Computed values of density and volume per atom for crystals of three elements

For 13 crystals of three elements, the density and volume per atom were calculated with MACE-MPA-0, using MACE 0.3.16. The results are given in the table below. The mean atomic mass is given by the formula of each crystal and does not come from the calculations.

| crystal | structure | density (g/cm³) | mean atomic mass (u) | volume per atom (Å³) |
|---|---|---|---|---|
| Ti2SiGe3 | C222 | 6.083 | 56.95 | 15.5 |
| YTiSi | P4/nmm | 4.496 | 54.95 | 20.3 |
| ZrTi3O8 | Immm | 4.433 | 30.23 | 11.3 |
| WMoO6 | P4/n | 5.419 | 46.97 | 14.4 |
| Ti4AlSi3 | Pm | 4.149 | 37.84 | 15.1 |
| LaZrN2 | R-3m | 7.285 | 64.54 | 14.7 |
| CaZn5O6 | P31m | 4.859 | 38.58 | 13.2 |
| Rb2PtH4 | I4/mmm | 4.172 | 52.86 | 21.0 |
| Hf5As5O2 | C2/m | 10.485 | 108.25 | 17.1 |
| Al3InAg2 | Fmm2 | 5.932 | 68.58 | 19.2 |
| K2ReBr6 | Fm-3m | 4.008 | 82.65 | 34.2 |
| TiGaP | P-62m | 5.417 | 49.52 | 15.2 |
| B2SbAs | P-4m2 | 5.661 | 54.58 | 16.0 |

The volume per atom is largest for K2ReBr6, at 34.2 Å³, and smallest for ZrTi3O8, at 11.3 Å³. As a general tendency, the volume per atom is larger where the mean atomic mass is higher. One exception concerns LaZrN2 and Rb2PtH4. The mean atomic mass is higher for LaZrN2 (64.54 u) than for Rb2PtH4 (52.86 u), while the volume per atom of LaZrN2, at 14.7 Å³, is smaller than that of Rb2PtH4, at 21.0 Å³. A further exception is WMoO6. Its mean atomic mass of 46.97 u is higher than the 37.84 u of Ti4AlSi3, yet its volume per atom, 14.4 Å³, is smaller than that of Ti4AlSi3 (15.1 Å³). Among the crystals listed, 4 contain oxygen. Their mean volume per atom is 14.0 Å³, compared with 19.0 Å³ for the rest.